# Data set of density of states near the Fermi level and formation energy for crystals of space group Imm2

Here you will find calculated values of the density of states near the Fermi level and formation energy for 9 crystals of space group Imm2. The calculations were done with PBEsol in GPAW 26.7.0. The mean atomic mass needs no calculation. It is given by the formula of each crystal.

| crystal | DOS within 0.2 eV of the Fermi level (states/eV per atom) | formation energy (eV/atom) | mean atomic mass (u) |
|---|---|---|---|
| GeC3 | 0.015 | 0.67 | 27.17 |
| HfTaWN3 | 0.372 | -0.98 | 97.55 |
| InAgBi | 0.419 | 0.09 | 143.89 |
| Ti3GeO4 | 0.443 | -2.21 | 35.03 |
| Ge9Pb | 0.063 | 0.07 | 86.09 |
| Mo3SiO4 | 0.570 | -1.05 | 47.49 |
| CaAl2Ga2 | 0.267 | -0.29 | 46.70 |
| SrLaBi | 1.116 | -0.68 | 145.17 |
| Si2Ge3Pb | 0.068 | 0.14 | 80.21 |

GeC3 has the highest formation energy in this set, 0.67 eV/atom, while Ti3GeO4 has the lowest, -2.21 eV/atom. There is a tendency, with some exceptions, for the density of states near the Fermi level to be lower in crystals where the formation energy is higher. Compare InAgBi with CaAl2Ga2. Although InAgBi has the higher formation energy (0.09 eV/atom, against -0.29 eV/atom for CaAl2Ga2), its density of states near the Fermi level of 0.419 states/eV per atom is higher than the 0.267 states/eV per atom of CaAl2Ga2. SrLaBi and Ti3GeO4 also go against the tendency. Of the two, SrLaBi has the higher formation energy (-0.68 eV/atom versus -2.21 eV/atom), and still its density of states near the Fermi level is higher, with 1.116 states/eV per atom for SrLaBi against 0.443 states/eV per atom for Ti3GeO4.